The following data cover 11 point defects in crystals that contain oxygen. For each, the table gives the maximum gap near the Fermi level and maximum atomic spin moment, calculated with PBEsol in VASP. All structures were first relaxed with r2SCAN. Only then were the listed properties calculated, with a different method.

```
crystal,crystal structure,defect,max. gap near the Fermi level (eV),max. spin moment of an atom (μB)
KNO3,R3m,"Ba-doped, cell of 35 atoms",2.93,0.097
CaSb2O6,P-31m,"Ge-doped, cell of 72 atoms",2.81,0.111
MgO2,Pa-3,"Li interstitial, cell of 25 atoms",2.04,0.137
LaScSi2O7,C2,"La interstitial, cell of 34 atoms",3.80,0.205
SiO2,P3_221,"B-doped, cell of 27 atoms",5.58,0.231
HfSiN2O,P2_1,"Bi-doped, cell of 30 atoms",2.08,0.241
Y2Si2O7,P2_1/m,"Ba-doped, cell of 44 atoms",4.63,0.319
ZrHf3O8,Amm2,"Y-doped, cell of 24 atoms",3.69,0.340
HfO2,I4_1/amd,"Hf vacancy, cell of 29 atoms",3.83,0.546
NaTi2BiO6,R3,"Ti vacancy (6-fold site), cell of 29 atoms",0.88,0.676
BaSrHf2O6,Cmmm,25% Fe,0.90,3.272
```

In this table the maximum gap near the Fermi level and the maximum atomic spin moment show no clear relation to each other. Among these crystals the maximum atomic spin moment is largest for BaSrHf2O6 with 25% Fe and smallest for Ba-doped KNO3, with values of 3.272 μB and 0.097 μB. For the 4 crystals that contain hafnium, the mean maximum atomic spin moment comes to 1.100 μB. The remaining crystals give a mean of 0.254 μB.